Computed defect formation energy, maximum shift of a host atom and density of states near the Fermi level of point defects in crystals that contain antimony

Calculations with PBEsol in VASP 6.6.1 gave defect formation energy, maximum shift of a host atom and density of states near the Fermi level for 19 point defects in crystals that contain antimony. The table collects the results.

| crystal | crystal structure | defect | defect formation energy (eV) | max. shift of a host atom (Å) | DOS within 0.4 eV of the Fermi level (states/eV per atom) |
|---|---|---|---|---|---|
| AlGa4Sb3As2 | R3m | Sb vacancy (next to 1 Al and 3 Ga), cell of 29 atoms | 2.718 | 0.72 | 0.165 |
| MgSnSb2 | R3m | Mg vacancy, cell of 27 atoms | 1.605 | 0.67 | 0.348 |
| Sb | R-3m | N interstitial, −2% biaxial strain in the (0001) plane, cell of 33 atoms | 1.746 | 0.67 | 0.312 |
| Ga2SbP | P3m1 | Ga vacancy (next to 3 P and 1 Sb), cell of 35 atoms | 2.084 | 0.52 | 0.190 |
| AlIn3SbN3 | Pmm2 | Al-on-Sb antisite, cell of 32 atoms | 0.170 | 0.48 | 0.126 |
| CaZn2SbAs | P3m1 | Zn vacancy (4-fold site), cell of 29 atoms | 0.887 | 0.30 | 0.171 |
| In2SbP | R3m | Sb-on-P antisite, cell of 28 atoms | 0.068 | 0.23 | 0.052 |
| In2Au2BiSb | P-4m2 | In vacancy (site 2 of 2), cell of 23 atoms | 1.084 | 0.21 | 0.428 |
| MgAgSb | I-4m2 | H interstitial, +1.2% biaxial strain in the (001) plane, cell of 25 atoms | 1.171 | 0.20 | 0.182 |
| PtSb2 | Pa-3 | Sb-on-Pt antisite, cell of 24 atoms | 1.515 | 0.18 | 0.286 |
| Pt7Sb | Fm-3m | Pt vacancy (next to 10 Pt and 2 Sb), cell of 31 atoms | 0.548 | 0.17 | 0.948 |
| CdAuSb | half-Heusler | Sb vacancy, cell of 23 atoms | 1.039 | 0.17 | 0.339 |
| Mg14SiSb | P-6m2 | O interstitial, cell of 33 atoms | −4.535 | 0.16 | 0.351 |
| GaIn2Sb3 | P3m1 | Sb-on-In antisite (site 1 of 2), +2% biaxial strain in the (0001) plane, cell of 24 atoms | 1.305 | 0.13 | 0.184 |
| SrCd2Sb2 | P-3m1 | Cd-on-Sb antisite, cell of 30 atoms | 1.853 | 0.11 | 0.208 |
| AgSbTe2 | R-3m | Ag-on-Sb antisite, cell of 28 atoms | 0.209 | 0.10 | 0.329 |
| SrCuSb | P6_3/mmc | Sb vacancy, cell of 23 atoms | 3.555 | 0.05 | 0.309 |
| YSb | rock salt | Y vacancy, cell of 31 atoms | 4.763 | 0.04 | 0.293 |
| La5Sb3 | P6_3/mcm | H interstitial, cell of 33 atoms | −1.003 | 0.03 | 0.912 |

- The defect formation energy is highest for the Y vacancy in YSb (4.763 eV). It is lowest for the O interstitial in Mg14SiSb (−4.535 eV).
- In this table the defect formation energy and the density of states near the Fermi level show no clear relation.
- The mean defect formation energy is −0.586 eV for crystals that contain magnesium. There are 3 of them. The remaining crystals average 1.409 eV.

The defects are neutral. Their energies refer to atoms exchanged with the pure elements.